## Crystals of space group P4/mcc that contain oxygen: mean nearest-neighbour distance, effective electron mass and lattice parameter c

Here you find 9 crystals of space group P4/mcc that contain oxygen with their mean nearest-neighbour distance, effective electron mass and lattice parameter c, all calculated with PBEsol using VASP 6.6.1.

| crystal | mean nearest-neighbour distance (Å) | electron mass (mₑ) | c (Å) |
|---|---|---|---|
| Sr2ZrHfO6 | 2.174 | 0.67 | 8.290 |
| Sr2HfSnO6 | 2.166 | 0.45 | 8.255 |
| Sr2ZrTiO6 | 2.106 | 0.79 | 8.144 |
| Sr2HfTiO6 | 2.103 | 0.81 | 8.092 |
| Sr2GaSbO6 | 2.099 | 0.30 | 8.004 |
| Sr2TaGaO6 | 2.101 | 1.23 | 7.989 |
| La2ScAlO6 | 2.041 | 0.67 | 7.951 |
| Sr2TaAlO6 | 2.086 | 0.83 | 7.929 |
| La2AlGaO6 | 2.024 | 0.60 | 7.726 |

A larger mean nearest-neighbour distance tends to come with a larger lattice parameter c here, although the pattern is not strict. There are exceptions, such as Sr2TaGaO6 and Sr2GaSbO6: Sr2TaGaO6 has the larger mean nearest-neighbour distance (2.101 Å against 2.099 Å), yet its lattice parameter c is smaller (7.989 Å against 8.004 Å). The mean nearest-neighbour distance ranges from 2.024 Å for La2AlGaO6 up to 2.174 Å for Sr2ZrHfO6.